For this table we took 9 films with (001) faces and ran PBE calculations in CP2K to get their density of states near the Fermi level and work function. All the crystal structures had been relaxed beforehand with PBEsol, and those were the structures the calculations used.

| crystal | crystal structure | film | DOS within 0.2 eV of the Fermi level (states/eV per atom) | work function (eV) |
|---|---|---|---|---|
| Ir(001) | fcc | 7.7 Å | 1.442 | 5.603 |
| Pt4Ru(001) | Immm | 6.9 Å | 1.080 | 4.767 |
| Co2Cu3(001) | Immm | 6.1 Å | 0.814 | 4.732 |
| TiSi2(001) | Cmcm | 7.1 Å | 0.457 | 4.580 |
| Al2CoNi(001) | P2_1 | 9.1 Å | 0.632 | 4.458 |
| RuO2(001) | rutile | 7.7 Å | 0.485 | 4.248 |
| Zr2TaC3(001) | I4/mmm | 13.8 Å | 0.185 | 3.398 |
| LaTe(001) | rock salt | 6.4 Å | 0.452 | 3.228 |
| ZrN(001) | rock salt | 13.7 Å | 0.291 | 2.305 |

For work function, the range ran from 2.305 eV for ZrN(001) up to 5.603 eV for Ir(001). On the whole, density of states near the Fermi level and work function moved together here. Where the density of states near the Fermi level was higher, the work function was mostly larger. Al2CoNi(001) and TiSi2(001) were among the cases that broke the trend. With 0.632 states/eV per atom, Al2CoNi(001) had a density of states near the Fermi level that was higher than the 0.457 states/eV per atom of TiSi2(001), and still its work function of 4.458 eV was smaller than the 4.580 eV of TiSi2(001). For TiSi2(001) and LaTe(001) the density of states near the Fermi level was practically the same (0.457 states/eV per atom and 0.452 states/eV per atom), while the work function was not, with 4.580 eV for TiSi2(001) and 3.228 eV for LaTe(001).